## Table of shear modulus, density and transverse speed of sound, crystals with the fcc structure

Below are shear modulus, density and transverse speed of sound of 15 crystals with the fcc structure. The values come from PET-OMat-S calculations run in UPET.

```
crystal  shear modulus (GPa)  density (g/cm³)  transverse speed of sound (km/s)
Ir                       214           21.990                              3.12
Ac                         6            8.295                              0.86
Fe                        99            8.975                              3.33
Pt                        46           20.731                              1.49
Mn                        60            8.162                              2.72
Sc                        20            3.027                              2.60
La                        11            6.294                              1.32
Hf                        39           13.234                              1.72
Cu                        49            8.956                              2.34
Ru                       165           12.141                              3.69
Co                        97            9.005                              3.29
Mg                        12            1.766                              2.62
Al                        27            2.728                              3.14
Zr                        27            6.533                              2.04
Pd                        36           11.529                              1.77
```

Density ranges from 1.766 g/cm³ for Mg to 21.990 g/cm³ for Ir. As a rule, the density is higher in crystals whose shear modulus is higher. The tendency does not hold for Al and Ac. Despite a higher shear modulus (27 GPa against 6 GPa), Al has a lower density, 2.728 g/cm³ against 8.295 g/cm³.